# Films with (010) faces that contain fluorine, calculated band gap, surface energy and mean nearest-neighbour distance

We calculated the band gap, surface energy and mean nearest-neighbour distance of 8 films with (010) faces that contain fluorine with PBE, using GPAW. The results are collected in the table.

| crystal | crystal structure | film | band gap (eV) | surface energy (J/m²) | mean nearest-neighbour distance (Å) |
|---|---|---|---|---|---|
| PtF4(010) | Fdd2 | 9.6 Å | 0.000 | 0.82 | 1.9020 |
| Cs4NF(010) | C2/m | 4.5 Å | 0.000 | 0.07 | 2.7314 |
| Al4As3F3(010) | Cm | 7.9 Å | 1.861 | 0.47 | 2.0646 |
| BaF2(010) | Pnma | 8.2 Å | 5.814 | 0.42 | 2.5848 |
| CaMgF4(010) | Cmmm | 7.1 Å | 6.018 | 0.44 | 2.0627 |
| SrMgF4(010) | Cmc2_1 | 14.7 Å | 6.301 | 0.36 | 2.0710 |
| CaF2(010) | Pnma | 7.3 Å | 6.559 | 0.46 | 2.2678 |
| YF3(010) | Pnma | 10.4 Å | 7.177 | 0.36 | 2.2255 |

The surface energy did not follow the band gap in any clear way here.